Maximum shift of a host atom and outward shift of the neighbours of point defects in crystals that contain molybdenum

The calculations cover 7 point defects in crystals that contain molybdenum. They were run with PBE+D3(BJ) in VASP 6.6.1. The table collects the resulting maximum shift of a host atom and outward shift of the neighbours.

| crystal | crystal structure | defect | max. shift of a host atom (Å) | mean outward shift of neighbours (Å) |
|---|---|---|---|---|
| MoS2 | P6_3/mmc | Mo vacancy, cell of 23 atoms | 0.03 | −0.017 |
| Mo2Se3S | P3m1 | S-on-Se antisite (site 1 of 3), cell of 24 atoms | 0.02 | −0.023 |
| Mo4SeS7 | Cm | Se-on-S antisite (site 2 of 7), cell of 24 atoms | 0.04 | 0.026 |
| TaMoSe4 | P-6m2 | Se vacancy (next to 3 Ta), cell of 23 atoms | 0.14 | −0.107 |
| WMoSe3S | P3m1 | W vacancy, −2% biaxial strain in the (0001) plane, cell of 23 atoms | 0.12 | −0.041 |
| WMoSe2S2 | P3m1 | S vacancy (site 4 of 4), cell of 35 atoms | 0.04 | −0.042 |
| HfMoS4 | P-6m2 | Mo-on-Hf antisite, cell of 24 atoms | 0.09 | −0.091 |

The Se-on-S antisite in Mo4SeS7 has the largest outward shift of the neighbours here, 0.026 Å. The Se vacancy in TaMoSe4 has the smallest, −0.107 Å. Crystals with a larger outward shift of the neighbours mostly have a smaller maximum shift of a host atom. This is a tendency, not a strict rule. An exception appears with the Se-on-S antisite in Mo4SeS7 and the S-on-Se antisite in Mo2Se3S. Of the two, the Se-on-S antisite in Mo4SeS7 has the larger outward shift of the neighbours: 0.026 Å versus −0.023 Å. Its maximum shift of a host atom, however, is larger: 0.04 Å versus 0.02 Å.